For 7 sheets that contain hafnium we give the work function, mean nearest-neighbour distance and layer spacing. All values were computed with LDA using SIESTA.

```
crystal         form  work function (eV)  mean nearest-neighbour distance (Å)  layer spacing (Å)
HfSnSe2S2   2 layers                 6.1                               2.5586             5.8788
HfTaSe4     4 layers                 5.2                               2.5951             5.9794
HfTiTe2Se2  2 layers                 5.2                               2.6318             6.3011
Hf3SnSe8    2 layers                 5.9                               2.6527             5.9932
HfTeSe      4 layers                 5.0                               2.7068             6.2057
HfTe2       2 layers                 5.0                               2.8452             6.5451
HfTe5       2 layers                 4.8                               2.8881             7.1127
```

- The layer spacing ranges from 5.8788 Å for HfSnSe2S2 to 7.1127 Å for HfTe5.
- Crystals with a larger layer spacing mostly have a larger mean nearest-neighbour distance as well.
- Compare HfTiTe2Se2 with Hf3SnSe8: the layer spacing is 6.3011 Å and 5.9932 Å respectively, so HfTiTe2Se2 has the larger layer spacing, yet its mean nearest-neighbour distance is smaller (2.6318 Å against 2.6527 Å).
- Crystals that contain tellurium (4 of them) have an average layer spacing of 6.5412 Å, and the others one of 5.9505 Å.